**Comparing crystals of space group P-4m2 by mean nearest-neighbour distance, minimum direct gap and density**

For 10 crystals of space group P-4m2 we calculated the mean nearest-neighbour distance, minimum direct gap and density with r2SCAN+D4 in VASP 6.6.1, and the results are in the table below. The mean atomic mass column is taken from the formula rather than from the calculations.

```
crystal     mean nearest-neighbour distance (Å)  mean atomic mass (u)  minimum direct gap (eV)  density (g/cm³)
Ga2SbAs                                  2.5196                  84.0                    0.295            5.483
In2AsP                                   2.5780                  83.9                    0.587            5.198
B2SbP                                    2.0667                  43.6                    0.799            4.993
Al2GaInSb4                               2.6850                  90.7                    0.887            4.960
GaAlSb2                                  2.6555                  85.1                    0.905            4.887
GaBAs2                                   2.2089                  57.6                    0.939            5.382
GaBP2                                    2.1057                  35.6                    0.971            3.820
Ga2PN                                    2.1198                  46.1                    0.979            5.033
AlInAs2                                  2.5051                  72.9                    1.264            4.800
GaBN2                                    1.7056                  27.1                    3.981            5.376
```

The mean nearest-neighbour distance ranges from 1.7056 Å for GaBN2 up to 2.6850 Å for Al2GaInSb4. On the whole, the mean atomic mass and the mean nearest-neighbour distance go up together: a higher mean atomic mass tends to come with a larger mean nearest-neighbour distance.

The trend breaks for Ga2SbAs and In2AsP. Ga2SbAs has a mean atomic mass of 84.0 u and In2AsP one of 83.9 u, yet the mean nearest-neighbour distance is 2.5196 Å for Ga2SbAs and 2.5780 Å for In2AsP, so smaller for Ga2SbAs. Replacing one element by the next one down its group raises the mean nearest-neighbour distance each time (GaBN2 1.7056 Å, GaBP2 2.1057 Å, GaBAs2 2.2089 Å).